Sheets that contain selenium: band gap, ionisation energy and mean nearest-neighbour distance

The table below lists the band gap, ionisation energy and mean nearest-neighbour distance of 9 sheets that contain selenium, all calculated with rev-vdW-DF2 in VASP.

```
crystal	form	band gap (eV)	ionisation energy (eV)	mean nearest-neighbour distance (Å)
Ga2Se5	single layer	1.40	5.55	2.44
PtSeS	4 layers	0.18	5.65	2.46
ZrSe2	3 layers	0.28	5.72	2.70
BiSb3Te2Se4	3 layers	0.41	5.45	2.88
ZrSeS	4 layers	0.51	5.99	2.61
Ge2Bi2Se5	2 layers	0.42	5.47	2.85
BiSbSe3	single layer	0.68	5.85	2.87
MoSe2	turned 180°, Se over Mo	1.16	5.36	2.54
ZrSe3	single layer	0.33	5.44	2.57
```

There is no obvious link between mean nearest-neighbour distance and band gap among these crystals. For band gap, the extremes are Ga2Se5 (1.40 eV), with the largest value, and PtSeS (0.18 eV), with the smallest value.